## C-axis Drude plasma energy and density of states near the Fermi level across crystals of space group I4/mmm

For 12 crystals of space group I4/mmm, I give the c-axis Drude plasma energy and density of states near the Fermi level below. These are calculated values, obtained with r2SCAN as implemented in the unnamed code.

| crystal | c-axis Drude plasma energy (eV) | DOS within 0.2 eV of the Fermi level (states/eV per atom) |
|---|---|---|
| HfNb2N3 | 1.3 | 0.31 |
| HfCu2Si2 | 2.8 | 0.23 |
| Zr3Sn | 3.2 | 0.89 |
| CsS2 | 3.3 | 1.46 |
| SrRh2P2 | 4.1 | 0.58 |
| HfAl3 | 4.8 | 0.30 |
| LaRh2Si2 | 5.1 | 0.48 |
| LaIr2Si2 | 5.4 | 0.33 |
| ZrCo2Si2 | 5.6 | 0.44 |
| Nb2V | 6.5 | 1.55 |
| LaN2 | 7.0 | 0.63 |
| Al4Ag | 7.4 | 0.30 |

The density of states near the Fermi level does not follow the c-axis Drude plasma energy in any clear way here. The c-axis Drude plasma energy is highest for Al4Ag and lowest for HfNb2N3, at 7.4 eV and 1.3 eV respectively. The 3 crystals that contain hafnium have a mean c-axis Drude plasma energy of 3.0 eV. The others average 5.3 eV.